# Crystals that contain germanium: mean nearest-neighbour distance, longitudinal speed of sound, formation energy and shear modulus

For 12 crystals that contain germanium, the table gives the mean nearest-neighbour distance, longitudinal speed of sound, formation energy and shear modulus as calculated with PBE. The calculations were run in the unnamed plane-wave code.

| crystal | structure | mean nearest-neighbour distance (Å) | longitudinal speed of sound (km/s) | formation energy (eV/atom) | shear modulus (GPa) |
|---|---|---|---|---|---|
| Si5GeN8 | Pm | 1.75 | 10.271 | -0.873 | 111.07 |
| Ti3GeO8 | P2/m | 1.94 | 8.832 | -2.658 | 112.19 |
| Si2Ge3SnN8 | R-3m | 1.89 | 8.739 | -0.061 | 167.89 |
| Zn4Si3GeN8 | P1 | 1.83 | 7.581 | -0.519 | 83.90 |
| ZrHfSiGeO8 | Pmmm | 1.94 | 7.371 | -2.551 | 100.38 |
| Si9Ge5 | R3m | 2.39 | 6.757 | 0.021 | 57.50 |
| Ge5C3 | P-43m | 2.10 | 6.630 | 0.600 | 93.59 |
| SiGe | wurtzite | 2.42 | 6.239 | 0.040 | 55.75 |
| Na4SiGeO6 | Cm | 1.90 | 5.846 | -2.054 | 30.90 |
| Si2Ge3Sn | Cmc2_1 | 2.46 | 5.249 | 0.051 | 45.26 |
| Si4Ge5Pb | I-4m2 | 2.47 | 4.938 | 0.122 | 40.60 |
| Na2CdGe | F-43m | 3.07 | 3.315 | -0.098 | 13.56 |

The lowest longitudinal speed of sound belongs to Na2CdGe, at 3.315 km/s. The highest belongs to Si5GeN8, at 10.271 km/s. As a rule, a higher shear modulus goes with a higher longitudinal speed of sound in this table, with some exceptions. This does not hold for Si2Ge3SnN8 and Si5GeN8. Although Si2Ge3SnN8 has a higher shear modulus, 167.89 GPa against 111.07 GPa, its longitudinal speed of sound of 8.739 km/s is lower than the 10.271 km/s of Si5GeN8. For the 3 crystals that contain nitrogen, the average longitudinal speed of sound is 8.864 km/s. For all the others it is 6.131 km/s.